Crystals that contain scandium: band gaps

In this exercise we look at 9 crystals that contain scandium. Their band gaps were calculated with HSEsol, using VASP, and are listed in the table. Before these calculations, the structures had been relaxed with another method, r2SCAN+rVV10. Unlike the other columns, the mean atomic mass is not calculated but taken from the formula.

| crystal | structure | mean atomic mass (u) | band gap (eV) |
|---|---|---|---|
| ScPbPCl2 | P-6m2 | 70.8 | 1.622 |
| ScGe2SbSe5 | P3m1 | 78.5 | 0.868 |
| ScGe2SbS5 | P3m1 | 52.5 | 1.046 |
| ScPbPI2 | P-6m2 | 107.4 | 1.302 |
| ScGeBi3Se7 | P3m1 | 108.1 | 1.065 |
| ScGe2SbTe5 | P3m1 | 105.6 | 0.694 |
| ScPbPBr2 | P-6m2 | 88.6 | 1.634 |
| Sc6Sn3Te11Se | Cm | 100.4 | 0.764 |
| ScGeBiTe4 | R3m | 119.6 | 1.073 |

The band gap ranges from 0.694 eV for ScGe2SbTe5 to 1.634 eV for ScPbPBr2. Comparing the mean atomic mass with the band gap does not reveal any clear pattern here.

Some of the crystals here exist only on paper, and calculations such as these do not reveal which of them can be made.